For 9 crystals that contain lead, the band gaps listed here come from calculations with HSE06@PBE, carried out in GPAW. The geometry of each crystal came from an earlier relaxation with LDA, a method other than the one used for the values here. One column stands apart: the mean atomic mass is read off the formula, not obtained from the calculations.

| crystal | band gap (eV) | mean atomic mass (u) |
|---|---|---|
| Cs2CdPbBr6 (Pmm2) | 1.129 | 106.5 |
| CsPb2Br5 (I4/mcm) | 3.831 | 118.4 |
| PbClF (half-Heusler) | 4.774 | 87.2 |
| KLiPb2Cl6 (P4/mmm) | 2.025 | 67.3 |
| Ca2ZrPbO6 (P4/mmm) | 3.738 | 47.5 |
| Cs2MgPbBr6 (Pmm2) | 2.470 | 97.7 |
| NbAlPb2O6 (P4/mmm) | 2.279 | 63.0 |
| Ba4Zr3PbO12 (Im-3m) | 4.258 | 61.1 |
| HfSnPb2O6 (P4/mmm) | 3.634 | 80.8 |

In this set of crystals, the band gap does not appear to depend in any clear way on the mean atomic mass. The band gap spans a range from 1.129 eV for Cs2CdPbBr6 up to 4.774 eV for PbClF.